## Calculated work function and density of states near the Fermi level of films with (010) faces

We used VASP with LDA to calculate the work function and density of states near the Fermi level of 9 films with (010) faces. The table shows the values. All structures were first relaxed with PBE.

| crystal | crystal structure | film | work function (eV) | DOS within 0.2 eV of the Fermi level (states/eV per atom) |
|---|---|---|---|---|
| VPt2(010) | Immm | 9.6 Å | 5.1 | 1.24 |
| CrFeTe2(010) | Imm2 | 17.1 Å | 4.8 | 1.00 |
| ScGe(010) | Cmcm | 5.1 Å | 3.2 | 0.85 |
| TiWO4(010) | Cmmm | 3.5 Å | 5.1 | 0.79 |
| TiPtSi2(010) | Pmc2_1 | 9.4 Å | 5.0 | 0.60 |
| LiCo2CuSi4(010) | – | 12 Å, Li at the surface | 2.7 | 0.43 |
| PtSi(010) | Pnma | 7.3 Å | 5.1 | 0.38 |
| MoSiGe(010) | P2_1/m | 6.8 Å | 4.8 | 0.38 |
| WP2(010) | Cmc2_1 | 22.4 Å | 5.1 | 0.30 |

VPt2(010) has the highest density of states near the Fermi level, at 1.24 states/eV per atom, and WP2(010) the lowest, at 0.30 states/eV per atom. The work function and the density of states near the Fermi level show no clear relation in this table. Crystals that contain silicon (4 of them) have a mean density of states near the Fermi level of 0.45 states/eV per atom, compared with 0.84 states/eV per atom for the others.